# Calculated volume per atom and density of crystals that contain oxygen

The table below lists the volume per atom and density of 12 crystals that contain oxygen, calculated with PBE in CP2K. You can get the mean atomic mass from the formula alone, without any calculation of the crystal.

| crystal | structure | volume per atom (Å³) | mean atomic mass (u) | density (g/cm³) |
|---|---|---|---|---|
| HfSnO4 | F-43m | 29.727 | 60 | 3.363 |
| TaAlPb2O6 | Pmm2 | 12.553 | 72 | 9.502 |
| RbNbO3 | P4mm | 17.044 | 45 | 4.411 |
| WTeO6 | P4mm | 14.559 | 51 | 5.809 |
| LuYO3 | R32 | 14.345 | 62 | 7.220 |
| GeO2 | I4_1/amd | 10.936 | 35 | 5.296 |
| MgSiO3 | R3c | 8.671 | 20 | 3.845 |
| AlPb2SbO6 | P4/mmm | 12.855 | 66 | 8.514 |
| ZrHfO4 | Cmmm | 12.750 | 56 | 7.244 |
| HfSi2GeO8 | C222 | 10.703 | 36 | 5.628 |
| HfO2 | Pbcn | 12.234 | 70 | 9.523 |
| MgSiO3 | R-3 | 9.172 | 20 | 3.635 |

Among these crystals, HfSnO4 has the lowest density (3.363 g/cm³) and HfO2 the highest (9.523 g/cm³). Where the mean atomic mass is higher, the density is usually higher too. GeO2 and HfSnO4 break the rule: HfSnO4 has a higher mean atomic mass (60 u against 35 u) and still a lower density (3.363 g/cm³ against 5.296 g/cm³). The extra room per atom decides the matter. With 29.727 Å³ per atom against 10.936 Å³, HfSnO4 is less dense than GeO2 despite its heavier atoms. Take the 3 crystals that contain silicon. Their mean density is 4.369 g/cm³, against 6.765 g/cm³ for the others.